## Calculated change in volume per atom and distance to the site's neighbours for point defects in crystals that contain germanium

I ran PBE calculations in Quantum ESPRESSO 7.5 for 7 point defects in crystals that contain germanium, and the table gives the resulting change in volume per atom and distance to the site's neighbours.

```
crystal,crystal structure,defect,change in volume (%),mean distance to neighbours (Å)
WSiGe,Cm,11.1% Bi,3.187,2.81
SiGe2Sn,R3m,14.3% Bi,1.944,2.76
Si4Ge3Sn3,Imm2,25% Ga,1.576,2.61
Nb3Ge,Pm-3n,"Al-doped, cell of 32 atoms",0.223,2.91
Ge,P6_3/mmc,12.5% P,-1.262,2.43
GeSn4C3,P-43m,6.25% Ga,-1.525,2.20
SiGe2,P3m1,"25% As, +4.5% biaxial strain in the (0001) plane",-1.752,2.49
```

Of all the crystals in the table, WSiGe with 11.1% Bi came out with the largest change in volume per atom, 3.187 %, while SiGe2 with 25% As came out with the smallest change in volume per atom, -1.752 %. Crystals with a larger change in volume per atom mostly had a larger distance to the site's neighbours as well. SiGe2Sn with 14.3% Bi and Al-doped Nb3Ge did not fit this. The change in volume per atom of SiGe2Sn with 14.3% Bi was larger (1.944 % against 0.223 %), but its distance to the site's neighbours was smaller, 2.76 Å against 2.91 Å.